What follows is a table of 9 crystals that contain lithium. For each, the Poisson's ratio, mean nearest-neighbour distance and band gap come from calculations with HSE06, carried out in the unnamed plane-wave code.

```
crystal        structure  Poisson's ratio  mean nearest-neighbour distance (Å)  band gap (eV)
BaSrLi2Bi2         P-3m1            0.184                               3.0966           1.01
BaCaLi2Bi2         P-3m1            0.184                               3.0601           0.69
Ba2SrCaLi4Bi4       C2/m            0.196                               3.0556           0.79
LiIr2Si          Heusler            0.260                               2.4891           0.00
LiGa2AgSe4           I-4            0.311                               2.4680           2.30
LiGaSe2            I-42d            0.285                               2.4500           3.16
LiCoIrSi           F-43m            0.247                               2.4227           0.00
LiCo2Si          Heusler            0.204                               2.3305           0.00
LiCdAgSiS4           I-4            0.323                               2.2774           2.84
```

On the whole, the mean nearest-neighbour distance and the Poisson's ratio move in opposite directions: where the mean nearest-neighbour distance is larger, the Poisson's ratio is usually lower. One exception is LiGa2AgSe4. Its mean nearest-neighbour distance of 2.4680 Å is larger than the 2.3305 Å of LiCo2Si, but its Poisson's ratio, at 0.311, is higher than that of LiCo2Si, at 0.204.